On the volume per atom and formation energy of crystals of three elements

For 9 crystals of three elements, the volume per atom and formation energy were calculated with PBE in VASP, and the results are collected in the following table.

| crystal | structure | volume per atom (Å³) | formation energy (eV/atom) |
|---|---|---|---|
| Co2AuGe2 | Pmma | 14.5 | -0.07 |
| Ta4NiAs | P4/mcc | 16.4 | -0.27 |
| Zr2Rh3Mo | R-3m | 17.0 | -0.54 |
| Lu3Fe13C2 | P6/mmm | 12.8 | -0.12 |
| Ca3Mn4Ge4 | I-43m | 19.1 | -0.33 |
| Ti2Ni3Si | P6_3/mmc | 12.6 | -0.62 |
| Nb2VN3 | P-3m1 | 10.1 | -0.97 |
| CrWN | P4/nmm | 10.8 | -0.15 |
| Ni3RuSi8 | R-3m | 13.8 | -0.35 |

The values of the formation energy are scattered without apparent order when they are set against the volume per atom.